We calculated the electronic permittivity, effective hole mass and formation energy of 11 crystals of three elements with PBE, using ABINIT 10.8.3. The table collects the results. The mean atomic mass is not a calculated result. It follows from the formula.

| crystal | structure | electronic relative permittivity | hole mass (mₑ) | mean atomic mass (u) | formation energy (eV/atom) |
|---|---|---|---|---|---|
| ScInN2 | R-3m | 9.308 | 0.4 | 46.9 | −0.77 |
| Al5InP6 | P31m | 8.575 | 0.4 | 36.3 | −0.56 |
| Al4AsP3 | P-4m2 | 8.446 | 0.3 | 34.5 | −0.59 |
| Ca4TeS3 | Pm-3m | 5.452 | 0.4 | 48.0 | −1.95 |
| BaTiO3 | R3m | 5.447 | 1.6 | 46.6 | −3.10 |
| Al5GaN6 | P31m | 4.718 | 0.7 | 24.1 | −1.25 |
| NaLiS | half-Heusler | 3.632 | 0.9 | 20.7 | −1.14 |
| Na3I2Cl | P-3m1 | 3.120 | 0.9 | 59.7 | −1.51 |
| Cs2IBr | P4/mmm | 3.086 | 1.3 | 118.2 | −1.74 |
| Na6BrCl5 | Cmmm | 2.563 | 1.4 | 32.9 | −1.81 |
| KBH4 | F-43m | 2.291 | 1.7 | 9.0 | −0.40 |

The electronic permittivity ranges from 2.291 for KBH4 up to 9.308 for ScInN2. Crystals with a higher electronic permittivity mostly have a smaller effective hole mass. BaTiO3 and Na3I2Cl go against this. BaTiO3 has the higher electronic permittivity, 5.447 to 3.120, while its effective hole mass of 1.6 mₑ is larger than the 0.9 mₑ of Na3I2Cl. Same electronic permittivity within a small margin, 5.452 for Ca4TeS3 and 5.447 for BaTiO3, but a clear gap in effective hole mass: 0.4 mₑ and 1.6 mₑ. Of the crystals here, 3 contain aluminium. The electronic permittivity averages 7.246 among them and 4.362 among the rest.